The table below gives the mean nearest-neighbour distance, density of states near the Fermi level and work function of 9 films with (001) faces that contain palladium, calculated with PBE in VASP.

```
crystal,crystal structure,film,mean nearest-neighbour distance (Å),DOS within 0.2 eV of the Fermi level (states/eV per atom),work function (eV)
Ni4PdSi5(001),–,"11 Å, Pd at the surface",2.3616,0.37,4.7
PdSi(001),Pnma,12.3 Å,2.4445,0.43,4.6
Ti2Pd3(001),Cmcm,4.6 Å,2.5346,0.93,4.3
AlPd(001),–,"7 Å, Al at the surface",2.5607,0.32,4.4
Co2Pd3(001),–,"10 Å, Co at the surface",2.5918,1.24,4.3
Pd3Ir2(001),–,"10 Å, Ir at the surface",2.7107,1.65,5.7
Pd5Rh2(001),–,"14 Å, Rh at the surface",2.7307,2.20,5.2
Pd3Pt2(001),–,"10 Å, Pt at the surface",2.7618,2.16,5.7
Pd(001),–,"14 Å, Pd at the surface",2.7746,2.26,5.1
```

The highest density of states near the Fermi level in the table belongs to Pd(001), at 2.26 states/eV per atom, and the lowest to AlPd(001), at 0.32 states/eV per atom. Where the mean nearest-neighbour distance is larger, the density of states near the Fermi level is generally higher too. Compare AlPd(001) with PdSi(001): the mean nearest-neighbour distance is 2.5607 Å for AlPd(001) and 2.4445 Å for PdSi(001), so larger for AlPd(001), whereas the density of states near the Fermi level of AlPd(001), 0.32 states/eV per atom, is lower than that of PdSi(001), 0.43 states/eV per atom.